**Calculated density of states near the Fermi level, distance to the site's neighbours and change in volume per atom of point defects in crystals that contain ruthenium**

The table below lists the density of states near the Fermi level, distance to the site's neighbours and change in volume per atom of 11 point defects in crystals that contain ruthenium, all calculated with PBEsol in the unnamed code.

\begin{tabular}{lrrrrr}
\hline
crystal & crystal structure & defect & DOS within 0.4 eV of the Fermi level (states/eV per atom) & mean distance to neighbours (Å) & change in volume (\%) \\
\hline
Al4NiIr2Ru & R-3m & 6.25\% Fe & 0.414 & 2.567 & -0.13 \\
ThRu2Ge2 & I4/mmm & Bi-doped, cell of 25 atoms & 0.493 & 2.654 & 2.68 \\
YRu2Si2 & I4/mmm & Ca-doped, cell of 25 atoms & 0.497 & 3.212 & 0.41 \\
NbAlRu2 & Heusler & Si-doped, cell of 32 atoms & 0.248 & 2.625 & -0.53 \\
AlRu & CsCl type & 12.5\% Gd & 0.520 & 2.834 & 7.25 \\
CeRu2Si2 & I4/mmm & 10\% Ni & 1.419 & 2.423 & -0.96 \\
Sr2RuSnO6 & I4/m & V-doped, cell of 40 atoms & 0.364 & 1.912 & -0.81 \\
Al4NiPtIrRu & Pmmm & Zn-doped, cell of 32 atoms & 0.351 & 2.784 & 0.21 \\
Al3Cu2Ru & Pmma & Ga-doped, cell of 24 atoms & 0.315 & 2.731 & 0.13 \\
Al6Ni3PtRu2 & P4/mmm & Fe-doped, cell of 48 atoms & 0.427 & 2.685 & -0.59 \\
Ru & hcp & 2.78\% Au & 0.795 & 2.715 & 0.63 \\
\hline
\end{tabular}

If the crystals are compared in pairs, the one with the larger change in volume per atom mostly has the larger distance to the site's neighbours too. The trend does not hold for Bi-doped ThRu2Ge2 and Zn-doped Al4NiPtIrRu. With 2.68 %, Bi-doped ThRu2Ge2 has the larger change in volume per atom (against 0.21 % for Zn-doped Al4NiPtIrRu), but its distance to the site's neighbours is smaller: 2.654 Å against 2.784 Å.

One more exception involves Al4NiIr2Ru with 6.25% Fe and Fe-doped Al6Ni3PtRu2. If we compare the two, the change in volume per atom of Al4NiIr2Ru with 6.25% Fe is larger, -0.13 % against -0.59 %. Its distance to the site's neighbours, however, is smaller: 2.567 Å for Al4NiIr2Ru with 6.25% Fe and 2.685 Å for Fe-doped Al6Ni3PtRu2. The largest distance to the site's neighbours in the table belongs to Ca-doped YRu2Si2 (3.212 Å), the smallest to V-doped Sr2RuSnO6 (1.912 Å).